**Computed elastic constant C13, mean nearest-neighbour distance and Debye temperature across crystals of four elements**

Using the unnamed code and PBEsol, we calculated the elastic constant C13, mean nearest-neighbour distance and Debye temperature of 6 crystals of four elements, and the table that follows lists them for each crystal.

```json
[
  {"crystal": "Lu2AlGaO6", "structure": "R3", "C13 (GPa)": 124.29, "mean nearest-neighbour distance (Å)": 1.99, "elastic Debye temperature (K)": 472},
  {"crystal": "BaGe2PbO6", "structure": "P4/mmm", "C13 (GPa)": 115.25, "mean nearest-neighbour distance (Å)": 2.09, "elastic Debye temperature (K)": 539},
  {"crystal": "Hf2CoCuGe2", "structure": "R3m", "C13 (GPa)": 93.15, "mean nearest-neighbour distance (Å)": 2.48, "elastic Debye temperature (K)": 364},
  {"crystal": "VWSi2Ge2", "structure": "P4/mmm", "C13 (GPa)": 87.50, "mean nearest-neighbour distance (Å)": 2.61, "elastic Debye temperature (K)": 573},
  {"crystal": "Li5MoP2N", "structure": "P4/mmm", "C13 (GPa)": 29.40, "mean nearest-neighbour distance (Å)": 2.15, "elastic Debye temperature (K)": 613},
  {"crystal": "ZnCdHgTe3", "structure": "P3m1", "C13 (GPa)": 29.11, "mean nearest-neighbour distance (Å)": 2.72, "elastic Debye temperature (K)": 164}
]
```

On the whole, the elastic constant C13 falls as the mean nearest-neighbour distance rises: where the mean nearest-neighbour distance is larger, the elastic constant C13 is usually lower. Contrary to this tendency, Hf2CoCuGe2 has a larger mean nearest-neighbour distance than Li5MoP2N (2.48 Å against 2.15 Å), while its elastic constant C13 is higher (93.15 GPa against 29.40 GPa). As for the mean nearest-neighbour distance, the two ends of the range are marked by ZnCdHgTe3 with 2.72 Å and by Lu2AlGaO6 with 1.99 Å.